A table of lattice parameter b and minimum optical phonon frequency for crystals of space group I2_12_12_1

The table below lists the lattice parameter b and minimum optical phonon frequency of 13 crystals of space group I2_12_12_1, all calculated with PET-OMAD-S in UPET.

```
crystal	b (Å)	min. optical phonon at Γ (cm⁻¹)
GeSeS	5.73	47.2
ZnSnSeC	5.23	92.7
CaSiAsP	6.71	65.8
ZnPbAsP	5.82	41.4
AlGaBiAs	6.02	43.4
HfSiGeN4	6.94	-25.8
CdSiAsP	5.81	49.3
ZrSiGeN4	7.07	94.5
GaCuTeS	5.66	52.0
SiGeSnN4	7.03	100.5
AlGaSbAs	5.91	67.2
SiGePbN4	7.20	68.1
MgSiAsP	5.87	86.4
```

The highest minimum optical phonon frequency belongs to SiGeSnN4, at 100.5 cm⁻¹. At the other end sits HfSiGeN4, whose minimum optical phonon frequency of -25.8 cm⁻¹ is the lowest in the table. In this set of crystals, the minimum optical phonon frequency does not tell us much about the lattice parameter b. The two show no clear connection.

Some phonon frequencies in a table like this one can be negative. By convention these stand for imaginary frequencies, which show that the structure is not stable in this form. Whether all of these crystals can be made is not something these calculations show. Some of them exist only on paper.